## Band gaps computed for crystals of three elements

The band gaps given here for 8 crystals of three elements are results of PBEsol calculations carried out with CP2K 2026.2. The mean atomic mass column follows directly from the formula, not from the calculations.

| crystal | structure | band gap (eV) | mean atomic mass (u) |
|---|---|---|---|
| AlGa3Ir4 | Im-3m | 0.0 | 125.63 |
| Ni2SiGe | P2_1 | 0.0 | 54.53 |
| CaAgGe | P-62m | 0.0 | 73.53 |
| W2MoO9 | P-3m1 | 0.2 | 50.64 |
| CaGeO3 | cubic perovskite | 0.2 | 32.14 |
| CsMnCl3 | R3m | 1.9 | 58.84 |
| Sr2PI | R-3m | 2.0 | 83.28 |
| HfGeO3 | Amm2 | 2.4 | 59.82 |

No clear relation between the mean atomic mass and the band gap is seen in this table.